Calculated surface energy, density of states near the Fermi level and work function of films that contain aluminium

The table below collects the surface energy, density of states near the Fermi level and work function of 8 films that contain aluminium, all of which were calculated with LDA in Quantum ESPRESSO.

```
crystal          crystal structure    film  surface energy (J/m²)  DOS within 0.2 eV of the Fermi level (states/eV per atom)  work function (eV)
AlIr(110)                CsCl type  10.5 Å                    2.2                                                       0.35                 5.3
Al3NiPd(11-20)                P3m1   8.1 Å                    1.8                                                       0.38                 4.8
Al2W(100)                     Cmmm   7.3 Å                    2.0                                                       0.78                 4.7
TiAl3(100)                  I4/mmm   5.7 Å                    2.1                                                       0.84                 4.6
Al3Co(111)              Cu3Au type   6.5 Å                    1.1                                                       0.63                 4.5
AlNi2Bi(100)                Pmn2_1   3.9 Å                    1.3                                                       0.74                 4.4
Ti3AlCu2(010)                 Pmmn   4.2 Å                    2.3                                                       1.20                 4.2
AlCo2Pb2(10-10)              P-3m1  10.4 Å                    1.7                                                       0.96                 4.1
```

As a rough tendency, rather than a strict rule, the density of states near the Fermi level is lower for those crystals whose work function is larger. The comparison between Al2W(100) and Al3Co(111) does not fit this picture. The work function of Al2W(100) is 4.7 eV, larger than the 4.5 eV of Al3Co(111), but the density of states near the Fermi level of Al2W(100) is higher, at 0.78 states/eV per atom compared with 0.63 states/eV per atom. Within this set, AlIr(110) has the largest work function, at 5.3 eV, whereas AlCo2Pb2(10-10) has the smallest work function, at 4.1 eV.